Maximum zone-centre phonon frequency without LO shift, mean nearest-neighbour distance and minimum optical phonon frequency of crystals of four elements

The table below contains 14 crystals of four elements. For each of them it gives the maximum zone-centre phonon frequency without LO shift, mean nearest-neighbour distance and minimum optical phonon frequency, which were calculated with PBE using VASP.

```json
[
  {"crystal": "BaSnSO6", "structure": "F-43m", "max. phonon at Γ, no LO shift (cm⁻¹)": 677.41, "mean nearest-neighbour distance (Å)": 1.8809, "min. optical phonon at Γ (cm⁻¹)": -140.7},
  {"crystal": "Y2ZrCdO6", "structure": "P2_1/c", "max. phonon at Γ, no LO shift (cm⁻¹)": 685.36, "mean nearest-neighbour distance (Å)": 2.1584, "min. optical phonon at Γ (cm⁻¹)": 19.0},
  {"crystal": "Cs2InAuBr6", "structure": "I4/mmm", "max. phonon at Γ, no LO shift (cm⁻¹)": 208.64, "mean nearest-neighbour distance (Å)": 2.8747, "min. optical phonon at Γ (cm⁻¹)": -30.1},
  {"crystal": "CdHSCl", "structure": "P6_3mc", "max. phonon at Γ, no LO shift (cm⁻¹)": 2596.55, "mean nearest-neighbour distance (Å)": 2.0401, "min. optical phonon at Γ (cm⁻¹)": 10.0},
  {"crystal": "CsLaNF", "structure": "R3m", "max. phonon at Γ, no LO shift (cm⁻¹)": 400.12, "mean nearest-neighbour distance (Å)": 2.6776, "min. optical phonon at Γ (cm⁻¹)": 39.6},
  {"crystal": "ScAl2InN4", "structure": "Pmm2", "max. phonon at Γ, no LO shift (cm⁻¹)": 691.85, "mean nearest-neighbour distance (Å)": 1.9768, "min. optical phonon at Γ (cm⁻¹)": -285.1},
  {"crystal": "Cu2H2SO", "structure": "Pm", "max. phonon at Γ, no LO shift (cm⁻¹)": 3607.36, "mean nearest-neighbour distance (Å)": 1.4867, "min. optical phonon at Γ (cm⁻¹)": -72.7},
  {"crystal": "Zn3CdSe2S2", "structure": "P3m1", "max. phonon at Γ, no LO shift (cm⁻¹)": 305.79, "mean nearest-neighbour distance (Å)": 2.4428, "min. optical phonon at Γ (cm⁻¹)": 34.0},
  {"crystal": "ZrSnPb2O6", "structure": "Cm", "max. phonon at Γ, no LO shift (cm⁻¹)": 677.22, "mean nearest-neighbour distance (Å)": 2.1282, "min. optical phonon at Γ (cm⁻¹)": 33.7},
  {"crystal": "LaScGa2O6", "structure": "P4/mmm", "max. phonon at Γ, no LO shift (cm⁻¹)": 790.46, "mean nearest-neighbour distance (Å)": 2.0694, "min. optical phonon at Γ (cm⁻¹)": -275.5},
  {"crystal": "AlGaBiAs", "structure": "Pmm2", "max. phonon at Γ, no LO shift (cm⁻¹)": 307.80, "mean nearest-neighbour distance (Å)": 2.5927, "min. optical phonon at Γ (cm⁻¹)": 53.9},
  {"crystal": "AlGa2BN4", "structure": "Pm", "max. phonon at Γ, no LO shift (cm⁻¹)": 903.08, "mean nearest-neighbour distance (Å)": 1.7536, "min. optical phonon at Γ (cm⁻¹)": -125.7},
  {"crystal": "BaTiSO2", "structure": "Pm", "max. phonon at Γ, no LO shift (cm⁻¹)": 752.15, "mean nearest-neighbour distance (Å)": 2.1193, "min. optical phonon at Γ (cm⁻¹)": 93.0},
  {"crystal": "Cs2NaInCl6", "structure": "Fm-3m", "max. phonon at Γ, no LO shift (cm⁻¹)": 267.94, "mean nearest-neighbour distance (Å)": 2.8310, "min. optical phonon at Γ (cm⁻¹)": 29.5}
]
```

Cu2H2SO has the highest maximum zone-centre phonon frequency without LO shift in this set, 3607.36 cm⁻¹, while Cs2InAuBr6 has the lowest, 208.64 cm⁻¹. The mean nearest-neighbour distance and the maximum zone-centre phonon frequency without LO shift tend to run in opposite directions here: a larger mean nearest-neighbour distance usually comes with a lower maximum zone-centre phonon frequency without LO shift.

Not every pair follows the trend. LaScGa2O6, whose mean nearest-neighbour distance is larger than that of BaSnSO6 (2.0694 Å versus 1.8809 Å), has a maximum zone-centre phonon frequency without LO shift of 790.46 cm⁻¹, which is higher than the 677.41 cm⁻¹ found for BaSnSO6. A further exception is CsLaNF compared with Zn3CdSe2S2: CsLaNF has the larger mean nearest-neighbour distance (2.6776 Å against 2.4428 Å), yet its maximum zone-centre phonon frequency without LO shift of 400.12 cm⁻¹ is higher than the 305.79 cm⁻¹ found for Zn3CdSe2S2. With a mean nearest-neighbour distance of 2.0401 Å for CdHSCl and 2.0694 Å for LaScGa2O6, the two are close in this respect. Their maximum zone-centre phonon frequency without LO shift, however, differs clearly, at 2596.55 cm⁻¹ against 790.46 cm⁻¹. For the 5 crystals in the table that contain sulfur, the maximum zone-centre phonon frequency without LO shift averages 1587.85 cm⁻¹, while the remaining crystals average 548.05 cm⁻¹. The table follows the common convention of listing imaginary phonon frequencies as negative numbers. Any structure with one of these is not stable in its present form.